For 14 crystals that contain oxygen, the band gap, density and formation energy given here were computed at the r2SCAN+D3(BJ)-ATM level using the unnamed plane-wave code.

```
crystal	structure	band gap (eV)	density (g/cm³)	formation energy (eV/atom)
KSrCO3F	P-6m2	4.7	3.07	-2.6436
Sc2CdSnO6	P-6m2	0.0	5.29	-2.4711
YNbO4	C2/c	4.1	5.57	-3.4942
InClO	Fddd	0.3	5.78	-1.4124
SiGeSn2O8	Imm2	2.6	6.28	-2.0574
ZnIn2SnO6	P-6m2	0.0	6.72	-1.6417
BaSrZrHfO6	P4/nmm	4.0	6.84	-3.6415
KLiTa2O6	R3	3.5	6.85	-2.9015
K2TaBiO6	Fm-3m	1.2	6.98	-2.1170
HfSiGeSnO8	Imm2	2.8	7.00	-2.4954
YTaO4	C2/c	4.7	7.58	-3.5930
Ba2TaBiO6	Fm-3m	3.0	7.98	-2.7923
ThGeO4	I4_1/a	4.9	8.03	-3.0481
ZrHfO4	Pc	4.5	8.25	-3.7896
```

The formation energy is highest for InClO and lowest for ZrHfO4, with values of −1.4124 eV/atom and −3.7896 eV/atom respectively. The band gaps and formation energies broadly run against each other: where the band gap is larger, the formation energy is mostly lower. KSrCO3F and BaSrZrHfO6 run counter to this tendency. KSrCO3F has the larger band gap of the two, 4.7 eV against 4.0 eV, but a higher formation energy, −2.6436 eV/atom against −3.6415 eV/atom.